### Table of substitution energy, change in volume per atom and distance to the site's neighbours for antimony-doped crystals

For 10 antimony-doped crystals, the substitution energy, change in volume per atom and distance to the site's neighbours were calculated with r2SCAN in VASP and are given below.

```
crystal      crystal structure                      defect  substitution energy (eV)  change in volume (%)  mean distance to neighbours (Å)
C                      diamond  Sb-doped, cell of 32 atoms                     14.91                10.235                             1.93
BaTiB2O6                   R-3  Sb-doped, cell of 40 atoms                      7.00                 2.926                             2.09
Zr2TaNbN4                 Pmm2  Sb-doped, cell of 32 atoms                      6.09                 2.056                             2.37
CdS                zinc blende  Sb-doped, cell of 32 atoms                      3.31                 2.337                             2.68
MgZnSe2                   P3m1  Sb-doped, cell of 36 atoms                      2.90                 1.390                             2.66
PbF2                  fluorite  Sb-doped, cell of 24 atoms                      2.81                 2.455                             2.75
HfGe5N8                    I-4  Sb-doped, cell of 28 atoms                      2.38                 3.001                             2.13
CuAgHgGeTe4                I-4  Sb-doped, cell of 32 atoms                      0.62                 1.917                             2.86
TiPdGe                   P-62m  Sb-doped, cell of 27 atoms                      0.45                 2.149                             2.70
Nb3Ge                    Pm-3n  Sb-doped, cell of 32 atoms                     −0.01                 1.067                             2.94
```

Sb-doped Nb3Ge marks the upper end of the distance to the site's neighbours range with 2.94 Å, and Sb-doped C the lower end with 1.93 Å. Distance to the site's neighbours and substitution energy mostly move in opposite directions in this set. Sb-doped CdS has a larger distance to the site's neighbours than Sb-doped HfGe5N8, 2.68 Å against 2.13 Å, but a higher substitution energy, 3.31 eV against 2.38 eV. This runs against the trend. Neutral defects only. The reference for exchanged atoms is the pure elements.